The table lists the electron affinity and ionisation energy of 12 sheets that contain sulfur, calculated with rev-vdW-DF2 in VASP 6.6.1.

```
crystal                          form  electron affinity (eV)  ionisation energy (eV)
HfS2                         3 layers                    5.39                     6.5
NbS2Br2                  single layer                    4.19                     5.8
Hf2TiS6                  single layer                    5.75                     6.3
SnS                      single layer                    3.33                     4.8
FeCoP2S6                 single layer                    5.19                     5.3
GaS               parallel, S over Ga                    4.08                     6.1
Bi2S3     parallel, S over a deeper S                    5.54                     6.3
TiS2                     single layer                    6.20                     6.9
HfSn2S6                  single layer                    5.82                     6.8
PtSeS                        3 layers                    5.03                     5.4
PtSnSe3S                     2 layers                    5.21                     5.7
PtS2                         2 layers                    4.99                     5.8
```

Crystals with a larger electron affinity mostly have a higher ionisation energy as well. The trend fails for FeCoP2S6 against GaS: FeCoP2S6 leads in electron affinity (5.19 eV against 4.08 eV), but its ionisation energy is lower (5.3 eV against 6.1 eV). PtSeS also breaks the pattern. It has the larger electron affinity (5.03 eV against 4.19 eV for NbS2Br2), yet its ionisation energy is lower (5.4 eV against 5.8 eV). Splitting the table, the 3 crystals that contain hafnium give a mean electron affinity of 5.65 eV, the remaining ones 4.86 eV. At 6.20 eV, the electron affinity of TiS2 is the largest in the set. SnS has the smallest, 3.33 eV.